### Minimum direct gaps of crystals of space group P3m1

Below are 7 crystals of space group P3m1 with their minimum direct gaps. We computed them with rev-vdW-DF2, using CP2K 2026.2. The structures were relaxed beforehand with r2SCAN+D3(BJ). The mean atomic mass was not computed. It is taken from each formula.

```
crystal,mean atomic mass (u),minimum direct gap (eV)
Hf2Se3S,104.3,1.283
ZrHf2Se3S3,86.8,0.743
Hf4SeS7,84.8,1.398
Ga8Te3Se5,83.5,0.358
Sn2SeS3,68.8,1.143
Sn4SeS7,64.9,1.105
ZrSnSeS3,64.2,1.186
```

Of all crystals here, Hf4SeS7 has the largest minimum direct gap (1.398 eV) and Ga8Te3Se5 the smallest minimum direct gap (0.358 eV). Sorted by mean atomic mass, the crystals show no clear pattern in minimum direct gap. With 84.8 u and 83.5 u, Hf4SeS7 and Ga8Te3Se5 are nearly equal in mean atomic mass. Their minimum direct gap is not: 1.398 eV versus 0.358 eV.